# Table of transverse speed of sound, lattice parameter a and shear modulus for crystals of space group Pmmm that contain ruthenium

For this exercise we computed the transverse speed of sound, lattice parameter a and shear modulus of 18 crystals of space group Pmmm that contain ruthenium with PET-OMat-S, using UPET 0.3.1, and collected the results in the following table. These results do not establish that every crystal listed can be made, and some of them exist only on paper.

| crystal | transverse speed of sound (km/s) | a (Å) | shear modulus (GPa) |
|---|---|---|---|
| TiTaPtRu | 2.3 | 3.7212 | 73.8 |
| Ta2Al3Ru3 | 2.3 | 3.1427 | 55.7 |
| Cu3Ru | 2.4 | 2.4941 | 53.9 |
| TaCoRuMo | 2.4 | 3.6888 | 71.5 |
| MnPd2Ru | 2.5 | 2.7593 | 66.0 |
| TiTaCoRu | 2.6 | 3.0871 | 71.8 |
| NiCuRu2 | 2.7 | 2.5972 | 80.0 |
| TaAlCoRu | 2.8 | 3.0865 | 84.4 |
| Al4NiPtIrRu | 2.9 | 3.0603 | 85.0 |
| Ta2Ni3Ru3 | 3.0 | 3.7446 | 112.7 |
| TaCoNiRu | 3.0 | 3.7073 | 114.0 |
| TaCoIrRu | 3.0 | 3.8037 | 142.4 |
| Co3Ni2Ru | 3.1 | 2.5185 | 94.5 |
| Al4NiCu2Ru | 3.3 | 3.0530 | 67.2 |
| Al4NiIr2Ru | 3.4 | 2.9984 | 115.0 |
| NiRu3 | 3.6 | 2.6691 | 150.9 |
| Al8Co3Ru5 | 3.7 | 2.9619 | 100.1 |
| Ti2TaRuO8 | 3.8 | 3.0235 | 91.1 |

Of all the crystals here, NiRu3 has the highest shear modulus (150.9 GPa), while Cu3Ru has the lowest (53.9 GPa). Crystals with a higher shear modulus tend to have a higher transverse speed of sound as well. Not every pair follows the trend. Compare TaCoIrRu and Ti2TaRuO8: the shear modulus is 142.4 GPa for TaCoIrRu and 91.1 GPa for Ti2TaRuO8, while the transverse speed of sound is 3.0 km/s and 3.8 km/s, so here the transverse speed of sound is lower for the crystal whose shear modulus is higher. Likewise, the transverse speed of sound of TaAlCoRu, 2.8 km/s, is lower than that of Al4NiCu2Ru, 3.3 km/s, even though the shear modulus of TaAlCoRu is higher (84.4 GPa versus 67.2 GPa). If we split the table into the 3 crystals that contain iridium and the remaining ones, the mean shear modulus is 114.1 GPa for the first group and 85.8 GPa for the second.